This table records the work function and density of states near the Fermi level obtained for 14 films with (10-10) faces. All values were calculated with r2SCAN in VASP. Before these calculations, the structures had been relaxed with PBEsol.

| crystal | crystal structure | film | work function (eV) | DOS within 0.2 eV of the Fermi level (states/eV per atom) |
|---|---|---|---|---|
| Y(10-10) | hcp | 9.3 Å | 3.42 | 1.74 |
| ZrRuP(10-10) | P-62m | 16.7 Å | 3.50 | 0.61 |
| Ti3Be2Ga(10-10) | P-3m1 | 7.3 Å | 3.82 | 1.18 |
| WMo2(10-10) | CdI2 type | 11.5 Å | 4.04 | 0.63 |
| Al5Mo(10-10) | P6_322 | 12.7 Å | 4.09 | 0.34 |
| TiWGe(10-10) | P-62m | 12.1 Å | 4.31 | 0.68 |
| AuSn(10-10) | NiAs type | 15.0 Å | 4.32 | 0.41 |
| CoSn(10-10) | P6/mmm | 10.5 Å | 4.34 | 0.62 |
| NiBi(10-10) | NiAs type | 7.1 Å | 4.38 | 0.90 |
| PdPt2Sn6(10-10) | P-3m1 | 11.8 Å | 4.48 | 0.45 |
| NiSb(10-10) | NiAs type | 10.2 Å | 4.59 | 0.60 |
| Mn3Sb2As(10-10) | – | 10 Å, As at the surface | 4.71 | 0.37 |
| Cu5Pt(10-10) | P-3m1 | 6.8 Å | 4.73 | 0.36 |
| LiC6(10-10) | P6/mmm | 3.7 Å | 6.43 | 0.17 |

The largest work function was found for LiC6(10-10), at 6.43 eV. The smallest work function belonged to Y(10-10), at 3.42 eV. A larger work function generally went together with a lower density of states near the Fermi level. NiSb(10-10) was an exception when compared with Al5Mo(10-10). Its work function was larger, 4.59 eV against 4.09 eV, and yet its density of states near the Fermi level was higher, 0.60 states/eV per atom against 0.34 states/eV per atom.